### Density, volume per atom and band gap of crystals of space group R-3

The density, volume per atom and band gap given here for 9 crystals of space group R-3 came from HSE06 calculations run in the unnamed plane-wave code. The column of mean atomic mass was derived from the chemical formula alone and was not calculated.

```
crystal    density (g/cm³)  mean atomic mass (u)  volume per atom (Å³)  band gap (eV)
CaSnO3                5.14                 41.36                 13.35            4.9
Sc6TeO12              4.55                 31.02                 11.32            5.6
Y2ZnNiO6              6.17                 39.79                 10.71            2.7
MgSiSe3               4.56                 57.86                 21.08            1.6
CuAg5Sn6              8.03                109.60                 22.68            0.0
BaTiO3                5.40                 46.64                 14.34            5.3
ZnGeSe3               5.16                 74.98                 24.13            0.7
PdPt3Se8              9.31                110.29                 19.66            0.0
In2CdSiO6             6.83                 46.61                 11.33            2.9
```

The mean band gap was 4.3 eV for the 5 crystals that contain oxygen and 0.6 eV for the rest. A larger band gap tended to go with a lower mean atomic mass in this table. An example that did not follow was BaTiO3 against Y2ZnNiO6. The band gap was 5.3 eV for BaTiO3 and 2.7 eV for Y2ZnNiO6, yet the mean atomic mass of BaTiO3 (46.64 u) was higher than that of Y2ZnNiO6 (39.79 u).